Calculated distance to the site's neighbours, change in volume per atom and density of states near the Fermi level of silver-doped crystals

So far I have finished 7 silver-doped crystals. The table shows their distance to the site's neighbours, change in volume per atom and density of states near the Fermi level, all calculated with r2SCAN in the unnamed code.

```
crystal  crystal structure                      defect  mean distance to neighbours (Å)  change in volume (%)  DOS within 0.4 eV of the Fermi level (states/eV per atom)
Pt5Rh3              I4/mmm  Ag-doped, cell of 32 atoms                             2.77                 0.298                                                       1.50
CuPt                  R-3m  Ag-doped, cell of 32 atoms                             2.70                 0.384                                                       0.46
ZrN              rock salt  Ag-doped, cell of 54 atoms                             2.42                 0.428                                                       0.29
NbN              NiAs type  Ag-doped, cell of 36 atoms                             2.36                 0.816                                                       0.24
FeCo             CsCl type  Ag-doped, cell of 32 atoms                             2.56                 1.008                                                       0.32
BaPtSi3               I4mm  Ag-doped, cell of 25 atoms                             2.65                 1.480                                                       0.31
MoN                 P6_3mc  Ag-doped, cell of 32 atoms                             2.32                 1.629                                                       0.39
```

Among these results, Ag-doped MoN has the smallest distance to the site's neighbours (2.32 Å) and Ag-doped Pt5Rh3 the largest distance to the site's neighbours (2.77 Å). Broadly, a crystal with a larger distance to the site's neighbours has a smaller change in volume per atom in these results. The trend fails for Ag-doped BaPtSi3 and Ag-doped ZrN. Ag-doped BaPtSi3 leads in distance to the site's neighbours, 2.65 Å to 2.42 Å, and yet its change in volume per atom of 1.480 % is larger than the 0.428 % of Ag-doped ZrN. Among the crystals that contain nitrogen, 3 in all, the distance to the site's neighbours averages 2.37 Å, against 2.67 Å for the others.